# Crystals that contain cobalt: calculated maximum atomic spin moments

For this numerical experiment the maximum atomic spin moments of 13 crystals that contain cobalt were calculated with LDA, using FLEUR MaX-R8.1, and the results are collected in the following table. Before these calculations, the crystal structures had been relaxed with PBEsol. The column giving the mean atomic mass is determined by the formula of each crystal rather than by the calculations.

| crystal | structure | max. spin moment of an atom (μB) | mean atomic mass (u) |
|---|---|---|---|
| Fe2CoNi9 | Cmmm | 2.71 | 58.24 |
| Fe3Co4Ni5 | Pmm2 | 2.60 | 58.06 |
| CoCuAgRh | P1 | 1.69 | 83.31 |
| CoRh | P3m1 | 1.68 | 80.92 |
| Co7Pt | Fmm2 | 1.67 | 75.95 |
| CoNi3 | Cu3Au type | 1.64 | 58.75 |
| CoNi5Cu2 | Pm | 1.57 | 59.94 |
| AlCoRu | half-Heusler | 1.47 | 62.33 |
| CoIr2 | CdI2 type | 1.28 | 147.79 |
| CoW | CsCl type | 0.74 | 121.39 |
| Al2Co | CdI2 type | 0.11 | 37.63 |
| Co2Si | Pnma | 0.00 | 48.65 |
| NbCoCu | Imma | 0.00 | 71.80 |

Sorting the crystals by mean atomic mass does not bring their maximum atomic spin moment into any recognizable order. The mean maximum atomic spin moment amounts to 2.13 μB among the 4 crystals that contain nickel and to 0.96 μB among the remaining ones.